Crystals of space group I4/mmm: shear modulus and mean nearest-neighbour distance

These 10 crystals of space group I4/mmm are listed with their shear modulus and mean nearest-neighbour distance, which we calculated with PET-OMat-S in UPET.

```
crystal       shear modulus (GPa)  mean nearest-neighbour distance (Å)
HfTi5Cr2N8                  135.0                               2.0677
NbW4C5                      116.3                               2.1728
Al2Ni5Pt                     83.9                               2.5492
NbVGa2Pb4O12                 74.5                               2.0974
MnNi2Cu2                     60.5                               2.5010
Fe12CoNiPt2                  60.1                               2.4938
Mg4Cd2P2ICl5                 27.3                               2.6057
LuPd2                        24.7                               2.8857
CsV2P2                       21.1                               2.6466
Ba2HfTe4                     15.4                               3.0048
```

HfTi5Cr2N8 has the highest shear modulus in the table, 135.0 GPa, while Ba2HfTe4 has the lowest, 15.4 GPa. Crystals with a higher shear modulus tend to have a smaller mean nearest-neighbour distance, though not in every case. Take Al2Ni5Pt and Fe12CoNiPt2: the shear modulus is higher for Al2Ni5Pt (83.9 GPa against 60.1 GPa), but the mean nearest-neighbour distance is larger (2.5492 Å against 2.4938 Å).